Crystals that contain phosphorus compared by band gaps

The following table collects calculated band gaps for 15 crystals that contain phosphorus. We obtain them with HSE03 in VASP. We use crystal structures that r2SCAN relaxed beforehand. Unlike the other columns, the mean atomic mass comes from the formula alone, not from the calculations.

```
crystal       structure  mean atomic mass (u)  band gap (eV)
AlB2PN2            P3m1                 17.93          0.631
NiP2               Pa-3                 40.21          0.000
CoP2               Pa-3                 40.29          0.000
Al5Sb2P3            R3m                 47.14          0.846
PdP2               Pa-3                 56.12          0.238
AlGaIn2P4           R3m                 56.28          1.525
TaP4             P4/mmm                 60.97          0.000
AlInAsP             R3m                 61.92          1.865
AlGaSbP            P3m1                 62.36          0.000
Cd2PCl             P3m1                 72.81          0.000
PtP2               Pa-3                 85.68          1.517
In5As4P             R3m                 90.48          0.373
In5Sb3P2           Imm2                100.13          0.216
TaRuP      half-Heusler                104.33          1.080
TaP              I4_1md                105.96          0.000
```

Knowing the band gap of a crystal in this table tells us little about its mean atomic mass. In the series NiP2 0.000 eV, PdP2 0.238 eV, PtP2 1.517 eV, only one element changes, moving down its group, and the band gap increases at every step.